### Table of calculated elastic constant C33 and formation energy for crystals that contain tin

Calculations with SevenNet at the SevenNet-l3i5 level yielded the elastic constant C33 and formation energy reported below for 8 crystals that contain tin.

| crystal | C33 (GPa) | formation energy (eV/atom) |
|---|---|---|
| ZnSnTeSe (P3m1) | 46.4 | -0.36 |
| ZrSnSe4 (P-4m2) | 72.5 | -0.63 |
| GeSnS2 (R-3m) | 82.6 | -0.30 |
| GeSnC14 (P-4m2) | 427.4 | 1.02 |
| SiGe3Sn2 (P3m1) | 92.1 | 0.07 |
| Sc2SnPbO6 (R-3) | 192.1 | -2.37 |
| In2NiPdSn4 (P-3m1) | 91.1 | -0.21 |
| CeSnO4 (I4_1/amd) | 249.1 | -2.34 |

Among the crystals in the table, GeSnC14 has the highest formation energy (1.02 eV/atom), whereas Sc2SnPbO6 has the lowest (-2.37 eV/atom). In this set of crystals, knowing the elastic constant C33 gives little indication of the formation energy. The 3 crystals that contain germanium have a mean formation energy of 0.26 eV/atom, while the remaining ones average -1.18 eV/atom.